Data on crystals of two elements: elastic constant C44 and estimated Vickers hardness

This table collects calculated elastic constant C44 and estimated Vickers hardness for 10 crystals of two elements, obtained with LDA as implemented in CP2K.

| crystal | structure | C44 (GPa) | estimated Vickers hardness (GPa) |
|---|---|---|---|
| SiGe | wurtzite | 49 | 9 |
| SiGe | zinc blende | 75 | 9 |
| GeC | zinc blende | 212 | 25 |
| Ge3Sn5 | P-43m | 41 | 5 |
| Ge4Sn | I-4m2 | 54 | 7 |
| SiC | zinc blende | 260 | 30 |
| Ge3C | P-4m2 | 93 | 12 |
| Si3C | R-3m | 23 | 8 |
| Si3Ge | P3m1 | 50 | 10 |
| BN | wurtzite | 348 | 61 |

For elastic constant C44, the extremes are BN with 348 GPa and Si3C with 23 GPa. In general, a higher elastic constant C44 goes with a higher estimated Vickers hardness in this table, though not in every case. One case against the tendency: Ge4Sn, with a higher elastic constant C44 than SiGe (wurtzite) (54 GPa against 49 GPa), has an estimated Vickers hardness of 7 GPa, which is lower than the 9 GPa of SiGe (wurtzite). Taking only the 7 crystals that contain germanium, the mean elastic constant C44 comes to 82 GPa. The remaining crystals give 210 GPa.